We calculated the Poisson's ratio, density and elastic constant C33 of 9 crystals that contain scandium with rigid-ion Morse, using LAMMPS, and list them in the following table.

\begin{tabular}{lrrr}
\hline
crystal & Poisson's ratio & density (g/cm³) & C33 (GPa) \\
\hline
ScAlO3 (R32) & 0.3161 & 3.944 & 375.3 \\
Mg2ScAl3O8 (R-3m) & 0.3221 & 3.554 & 373.8 \\
Sc2O3 (R-3c) & 0.2940 & 3.900 & 306.0 \\
ScAlO3 (R3c) & 0.2849 & 3.967 & 302.5 \\
Mg4ScAlO7 (P6\_3/mmc) & 0.3563 & 3.163 & 262.0 \\
SrSc2TiO6 (R3) & 0.3011 & 4.258 & 248.3 \\
MgSc2O4 (R3m) & 0.3546 & 3.374 & 226.1 \\
Sc2ZnO4 (R3m) & 0.3515 & 4.197 & 226.1 \\
LiScO2 (P4\_12\_12) & 0.3978 & 2.578 & 128.7 \\
\hline
\end{tabular}

LiScO2 has the highest Poisson's ratio (0.3978) and ScAlO3 (R3c) the lowest Poisson's ratio (0.2849). In most cases, the higher the Poisson's ratio, the lower the density. Compared with Sc2O3, Sc2ZnO4 has a higher Poisson's ratio (0.3515 versus 0.2940) and yet a higher density (4.197 g/cm³ versus 3.900 g/cm³). SrSc2TiO6 and ScAlO3 (R3c) likewise deviate from the trend. With 0.3011, the Poisson's ratio of SrSc2TiO6 is higher than the 0.2849 of ScAlO3 (R3c), but the density of SrSc2TiO6 is higher: 4.258 g/cm³ against 3.967 g/cm³. For MgSc2O4 and Sc2ZnO4, the Poisson's ratio is almost the same, 0.3546 and 0.3515, whereas the density is clearly different, 3.374 g/cm³ and 4.197 g/cm³.